### Worked example: elastic constant C33, elastic constant C13 and volume per atom of crystals of space group P-6m2

Consider the 10 crystals of space group P-6m2 in the table below, whose elastic constant C33, elastic constant C13 and volume per atom have been obtained from PW91 calculations run in SIESTA.

```
crystal   C33 (GPa)  C13 (GPa)  volume per atom (Å³)
TaInO2        210.5      −4.40                14.390
K10IN3         29.7       7.09                36.917
Na3BrCl2       56.2      12.32                24.524
KHfPBr2        71.8      16.88                31.434
MgCdAsCl      106.5      19.92                26.508
Ge2PbC        127.0      22.63                22.287
ZnCdAsCl      106.5      22.71                25.800
Ge2SnC        176.9      27.24                20.584
ScV2BrN2      374.1      82.98                13.205
NbMoN2        591.1     192.52                10.528
```

- Of all the crystals in the table, K10IN3 has the largest volume per atom, 36.917 Å³, and NbMoN2 the smallest, 10.528 Å³.
- Broadly speaking, the crystals with a larger volume per atom are those with a lower elastic constant C33, though the link is a tendency rather than a rule.
- MgCdAsCl and Na3BrCl2 go against this tendency. MgCdAsCl has the larger volume per atom (26.508 Å³ against 24.524 Å³), yet its elastic constant C33 is higher: 106.5 GPa against 56.2 GPa.

Whether every crystal in the list can be made is not something these calculations reveal, and some of them exist only on paper.